Computed values of minimum direct gaps for crystals that contain boron

The table below lists the minimum direct gaps of 11 crystals that contain boron, as calculated with HSE06@PBE in GPAW. Before the calculations, the structures were relaxed with rev-vdW-DF2. The mean atomic mass given in the table is derived from the composition rather than from the calculations.

```
crystal,structure,minimum direct gap (eV),mean atomic mass (u)
InBN2,Cmm2,1.1,38
In3B5N8,Pmm2,1.5,32
Ga3B3PN5,P-6m2,0.5,29
GaB2PN2,Cm,2.2,25
AlGa2B3N6,R3,3.5,24
GaB5P3N3,P-6m2,1.0,22
BP,P-6m2,1.2,21
AlBN2,Pmma,4.0,16
AlB2N3,Amm2,4.5,15
AlB4N5,Cm,4.3,14
BN,R3m,6.1,12
```

A larger minimum direct gap is usually accompanied by a lower mean atomic mass in this table. Not every crystal fits. In3B5N8 has a larger minimum direct gap than GaB5P3N3 (1.5 eV against 1.0 eV), but a higher mean atomic mass (32 u against 22 u). The same irregularity appears in the comparison of InBN2 with Ga3B3PN5, where InBN2 combines the larger minimum direct gap (1.1 eV, against 0.5 eV) with a mean atomic mass that is higher (38 u, against 29 u). The minimum direct gap ranges from 0.5 eV for Ga3B3PN5 to 6.1 eV for BN.